## Mean nearest-neighbour distance, static permittivity and maximum zone-centre phonon frequency without LO shift calculated for crystals that contain cadmium

The table below lists the mean nearest-neighbour distance, static permittivity and maximum zone-centre phonon frequency without LO shift of 11 crystals that contain cadmium, all calculated with PBEsol in the unnamed plane-wave code.

| crystal | structure | mean nearest-neighbour distance (Å) | static relative permittivity | max. phonon at Γ, no LO shift (cm⁻¹) |
|---|---|---|---|---|
| ZnCdC2O6 | R-3 | 1.471 | 10.14 | 1392.0 |
| CdSiO3 | R-3 | 1.868 | 12.45 | 758.5 |
| Ga2CdO4 | spinel | 2.030 | 11.74 | 692.5 |
| Al4CdAs4S | R3m | 2.429 | 11.33 | 446.1 |
| Mg2Zn2CdS5 | I-4m2 | 2.386 | 8.23 | 389.4 |
| Al2CdTe4 | P-42m | 2.669 | 11.01 | 344.9 |
| MgCdSeS | Pmm2 | 2.505 | 8.44 | 331.6 |
| Ba2CdSe2F2 | P-4m2 | 2.638 | 12.19 | 278.5 |
| Mg5CdTe6 | P31m | 2.788 | 8.41 | 257.7 |
| MgCdTe2 | I-42d | 2.792 | 9.51 | 254.9 |
| Na6CdCl8 | Fm-3m | 2.720 | 5.85 | 217.2 |

Crystals with a larger mean nearest-neighbour distance mostly had a lower maximum zone-centre phonon frequency without LO shift. Al4CdAs4S did not follow this tendency. Its mean nearest-neighbour distance was larger than that of Mg2Zn2CdS5 (2.429 Å against 2.386 Å), yet its maximum zone-centre phonon frequency without LO shift was higher, at 446.1 cm⁻¹ against 389.4 cm⁻¹. The 3 crystals that contain oxygen had a mean maximum zone-centre phonon frequency without LO shift of 947.7 cm⁻¹, against 315.0 cm⁻¹ for the remaining crystals.